## Maximum atomic spin moments of crystals that contain oxygen

We calculated the maximum atomic spin moments of 8 crystals that contain oxygen with revPBE, using SIESTA 5.4.2, and list them in the table. All structures had been relaxed with PBE before the properties were calculated with a different method. The mean atomic mass in the table is not a result of the calculations but follows directly from the formula.

| crystal | mean atomic mass (u) | max. spin moment of an atom (μB) |
|---|---|---|
| FeAgC2O6 (R-3) | 28 | 4.1 |
| TiFe2O5 (Cmcm) | 30 | 4.0 |
| TiFe2BiO6 (R3) | 46 | 3.7 |
| SrCaFe2O6 (P4/mmm) | 34 | 3.0 |
| VRuO3 (R3c) | 40 | 1.2 |
| CuHgC2O6 (R-3) | 38 | 0.6 |
| Li2CuW2O8 (P-1) | 44 | 0.6 |
| NbIr2RuO8 (Cmm2) | 59 | 0.3 |

Among these crystals, NbIr2RuO8 has the smallest maximum atomic spin moment, 0.3 μB, and FeAgC2O6 the largest, 4.1 μB. Crystals with a larger maximum atomic spin moment tend to have a lower mean atomic mass. TiFe2BiO6 and CuHgC2O6 provide a counterexample. The maximum atomic spin moment of TiFe2BiO6 is larger (3.7 μB against 0.6 μB), but the mean atomic mass of TiFe2BiO6 is higher (46 u against 38 u).